Computed density, formation energy and lattice parameter a of crystals of space group P6_422

Below you will find density, formation energy and lattice parameter a of 7 crystals of space group P6_422. The numbers come from PET-OMat-S calculations run in UPET 0.3.1.

| crystal | density (g/cm³) | formation energy (eV/atom) | a (Å) |
|---|---|---|---|
| NbSi2 | 5.6 | -0.54 | 4.82 |
| VSi2 | 4.6 | -0.48 | 4.58 |
| TaSi2 | 8.9 | -0.47 | 4.81 |
| ZnTe | 6.0 | -0.34 | 4.35 |
| CrSi2 | 5.0 | -0.34 | 4.41 |
| WSi2 | 9.8 | -0.26 | 4.62 |
| CrC2 | 5.8 | 1.11 | 3.85 |

Of all the crystals listed, NbSi2 has the largest lattice parameter a (4.82 Å) and CrC2 the smallest (3.85 Å). Sorting by lattice parameter a mostly sorts by formation energy in reverse: crystals with a larger lattice parameter a generally show a lower formation energy. The trend breaks for WSi2 and ZnTe. With 4.62 Å against 4.35 Å, the lattice parameter a of WSi2 is larger, while its formation energy of -0.26 eV/atom is higher than the -0.34 eV/atom of ZnTe.